**Films that contain antimony with their computed surface energy and electron affinity**

Listed are 10 films that contain antimony together with their surface energy and electron affinity. The numbers come from calculations with PBEsol, run in the unnamed code.

| crystal | crystal structure | film | surface energy (J/m²) | electron affinity (eV) |
|---|---|---|---|---|
| ZnSb(001) | Pbca | 12.1 Å | 0.363 | 4.46 |
| ZnSiSb2(11-20) | R3m | 4.3 Å | 0.443 | 4.40 |
| Al5SbAs3P(11-20) | R3m | 8.1 Å | 0.720 | 4.35 |
| AgSbSe(010) | Pnma | 6.4 Å | 0.253 | 4.30 |
| Ga2BSbAs2(11-20) | P3m1 | 7.8 Å | 0.722 | 4.26 |
| AlInSbAs(11-20) | P3m1 | 13.0 Å | 0.514 | 4.14 |
| GaInSb2(11-20) | R3m | 11.2 Å | 0.464 | 4.05 |
| Al4SbAsP2(11-20) | R3m | 4.0 Å | 0.625 | 3.80 |
| ScPdSb(110) | half-Heusler | 8.9 Å | 1.392 | 3.79 |
| CaAgSb(010) | Pnma | 4.6 Å | 0.821 | 3.46 |

By and large, the surface energy and the electron affinity move in opposite directions here: where the surface energy is higher, the electron affinity is usually smaller. There are exceptions, Al5SbAs3P(11-20) among them. Its surface energy (0.720 J/m²) is higher than that of GaInSb2(11-20) (0.464 J/m²), while its electron affinity (4.35 eV) is larger than that of GaInSb2(11-20) (4.05 eV). Of all entries, ZnSb(001) has the largest electron affinity (4.46 eV) and CaAgSb(010) has the smallest electron affinity (3.46 eV).